Crystals that contain gallium compared by minimum direct gaps

Below you'll find minimum direct gaps for 13 crystals that contain gallium. These are calculated values (r2SCAN+rVV10, run in VASP). Structural relaxation was done separately, with r2SCAN, before any of these values were calculated. The mean atomic mass column comes straight from the formula, not from the calculations.

```
crystal,structure,mean atomic mass (u),minimum direct gap (eV)
GaHO2,P2_13,25.7,3.5
Sc2GaInO6,R3,37.0,3.9
Ga2O3,R-3c,37.5,3.7
AlGa4N5,I-4m2,37.6,2.5
AlGa3P3N,Pmm2,42.9,1.0
AlGa4P4N,R3m,44.4,0.6
Ga3AsN2,Cmc2_1,52.0,1.7
AlGa2Ag3S6,P31c,56.9,1.7
GaInCdS4,P222,60.7,2.0
Ga4SbAs3,P-43m,78.2,0.4
AlGaIn2As4,Cm,78.3,0.7
Al2Ga2Sb3As,Pm,79.2,0.5
GaInCdSe4,P222,87.5,1.3
```

The minimum direct gap ranges from 0.4 eV for Ga4SbAs3 up to 3.9 eV for Sc2GaInO6. Crystals with a larger minimum direct gap mostly have a lower mean atomic mass, though not in every case.

A case that breaks the pattern is GaInCdS4. Its minimum direct gap is larger than that of AlGa3P3N (2.0 eV vs. 1.0 eV), and still its mean atomic mass is higher, 60.7 u against 42.9 u for AlGa3P3N. The 3 crystals that contain oxygen have a mean minimum direct gap of 3.7 eV. The rest come to 1.2 eV.